For 13 crystals that contain indium, the Sommerfeld coefficient, maximum instantaneous d-shell moment and maximum lasting d-shell moment were calculated with PBEsol+DMFT using w2dynamics, and the values are given below. Before the values were calculated, the structures were relaxed with r2SCAN. The calculations assume a paramagnet at 600 K. The values of mean atomic mass were obtained from the formula, not from the calculations.

```
crystal	mean atomic mass (u)	Sommerfeld coefficient γ (mJ/(K²·mol of atoms))	max. instantaneous moment of a d shell (μB)	max. lasting moment of a d shell (μB)
InAu2Pd (I-4m2)	153.8	0.9	0.65	0.012
InAuPd2 (P4/mmm)	131.2	0.4	0.67	0.015
InNiSn (I4/mmm)	97.4	1.1	0.94	0.042
InNi4Sn2Sb (I4/mmm)	88.6	1.9	0.95	0.083
InNiSb (half-Heusler)	98.4	1.0	0.95	0.039
InNi3Sn2 (P6/mmm)	88.1	0.9	0.96	0.036
In2Ru (P4/mmm)	110.2	1.1	1.45	0.093
InRuPb (Imma)	141.0	1.9	1.47	0.144
Co3InN (Pm-3m)	61.1	7.1	1.50	0.568
Ti2InN (P6_3/mmc)	56.1	1.7	1.56	0.135
YInCo2 (Pmma)	80.4	14.1	1.63	0.914
Ti2In (P6_3/mmc)	70.2	5.5	1.70	0.472
Nb6InSn (Pm-3)	98.9	5.1	1.75	0.198
```

Of all entries, YInCo2 has the largest Sommerfeld coefficient, at 14.1 mJ/(K²·mol of atoms), while InAuPd2 has the smallest, at 0.4 mJ/(K²·mol of atoms). A tendency is seen for the maximum lasting d-shell moment to rise with the Sommerfeld coefficient: a larger Sommerfeld coefficient mostly goes with a larger maximum lasting d-shell moment. Against the trend, a larger Sommerfeld coefficient is found for InNi4Sn2Sb than for Ti2InN (1.9 mJ/(K²·mol of atoms) and 1.7 mJ/(K²·mol of atoms)), whereas the maximum lasting d-shell moment of InNi4Sn2Sb is smaller: 0.083 μB, compared with 0.135 μB.